**Calculated maximum zone-centre phonon frequency without LO shift and Poisson's ratio of crystals that contain hafnium**

For 8 crystals that contain hafnium, the maximum zone-centre phonon frequency without LO shift and Poisson's ratio have been calculated with MACE-MPA-0, using MACE. The results are collected in the table below.

```
crystal      structure  max. phonon at Γ, no LO shift (cm⁻¹)  Poisson's ratio
Hf4CoIr3Sb4      P-43m                                223.89           0.3112
HfNbNi6          P-6m2                                230.60           0.3121
ZrHfCuP         P2_1/m                                313.95           0.2793
Zr2HfN3         I4/mmm                                452.86           0.2880
Hf3CN2           P-3m1                                509.66           0.2494
ZrHf2CrN4         Pmm2                                534.43           0.2988
Zr3HfO8             P2                                714.69           0.3128
HfGeO4          P2_1/c                                758.94           0.2749
```

The highest Poisson's ratio in the table belongs to Zr3HfO8 (0.3128), the lowest to Hf3CN2 (0.2494). The values of Poisson's ratio and maximum zone-centre phonon frequency without LO shift do not appear to be related in any systematic way here. Hf4CoIr3Sb4 and Zr3HfO8 show that a similar Poisson's ratio need not imply a similar maximum zone-centre phonon frequency without LO shift: their Poisson's ratios are 0.3112 and 0.3128, their maximum zone-centre phonon frequencies without LO shift 223.89 cm⁻¹ and 714.69 cm⁻¹. Averaged over the 3 crystals that contain nitrogen, the Poisson's ratio is 0.2787. For the remaining crystals the mean is 0.2981.